Calculated density and volume per atom of crystals that contain vanadium

This table gives calculated density and volume per atom for 10 crystals that contain vanadium. The method is PBEsol, and the calculations were done in VASP 6.6.1. The mean atomic mass is given for reference. It is derived from the formula, not computed. Whether all of these crystals can be made is not answered by such calculations. Some exist only on paper.

```
crystal             mean atomic mass (u)  density (g/cm³)  volume per atom (Å³)
VW3O8 (C2/m)                       60.87              9.5                10.678
VAgS2 (R-3m)                       55.73              5.6                16.389
Ta2Nb2VC5 (R3m)                    65.87             10.4                10.565
HfTi2VO8 (P2)                      37.76              5.3                11.779
TiTa2VC4 (C2/m)                    63.59             10.4                10.185
Ta3V2WC6 (P-6)                     75.05             11.5                10.841
NbV3Fe4Sb4 (P-43m)                 79.68              8.3                16.001
V3W2C5 (I-4m2)                     58.06              8.2                11.782
K2TaVO6 (P4/mmm)                   40.61              5.7                11.859
La3VO6 (P-62m)                     56.37              4.8                19.673
```

Where the volume per atom is larger, the density is mostly lower. Compare NbV3Fe4Sb4 with HfTi2VO8. With 16.001 Å³ against 11.779 Å³, NbV3Fe4Sb4 has the larger volume per atom. Its density, however, is higher, at 8.3 g/cm³ against 5.3 g/cm³. NbV3Fe4Sb4 has the larger volume per atom, yet it is the denser of the two. The reason is that its atoms are heavier on average: 79.68 u against 37.76 u for HfTi2VO8. The volume per atom is largest for La3VO6, at 19.673 Å³, and smallest for TiTa2VC4, at 10.185 Å³.